We worked through 8 films with (100) faces that contain bismuth in the unnamed plane-wave code, computing the surface energy, work function and band gap of each with r2SCAN, and the results went into the table below.

<table>
<tr><th>crystal</th><th>crystal structure</th><th>film</th><th>surface energy (J/m²)</th><th>work function (eV)</th><th>band gap (eV)</th></tr>
<tr><td>ThBi2(100)</td><td>P4/nmm</td><td>4.5 Å</td><td>0.68</td><td>4.792</td><td>0.00</td></tr>
<tr><td>InBiS2(100)</td><td>P2_1/m</td><td>12.5 Å</td><td>0.26</td><td>4.537</td><td>0.00</td></tr>
<tr><td>GaIn4Bi3As2(100)</td><td>I-4m2</td><td>6.9 Å</td><td>0.40</td><td>4.273</td><td>0.00</td></tr>
<tr><td>InSnBi(100)</td><td>I4mm</td><td>9.0 Å</td><td>0.33</td><td>4.085</td><td>0.00</td></tr>
<tr><td>ThBiSe(100)</td><td>P4/nmm</td><td>10.8 Å</td><td>0.52</td><td>3.850</td><td>0.00</td></tr>
<tr><td>Sr2Ca2Bi2O(100)</td><td>Imm2</td><td>7.2 Å</td><td>0.83</td><td>3.338</td><td>0.00</td></tr>
<tr><td>Sr2Ca2BiSbO(100)</td><td>I4mm</td><td>7.1 Å</td><td>1.00</td><td>3.317</td><td>0.00</td></tr>
<tr><td>Y2BiO2(100)</td><td>I4/mmm</td><td>5.8 Å</td><td>1.08</td><td>3.104</td><td>0.00</td></tr>
</table>

On the whole, work function and surface energy pulled in opposite directions here. Where the work function was larger, the surface energy was mostly lower. ThBi2(100) and InSnBi(100) were among the cases that broke the trend. With 4.792 eV, ThBi2(100) had a work function that was larger than the 4.085 eV of InSnBi(100), and still its surface energy of 0.68 J/m² was higher than the 0.33 J/m² of InSnBi(100). The 3 crystals that contain oxygen had a mean surface energy of 0.97 J/m², compared with 0.44 J/m² for the others.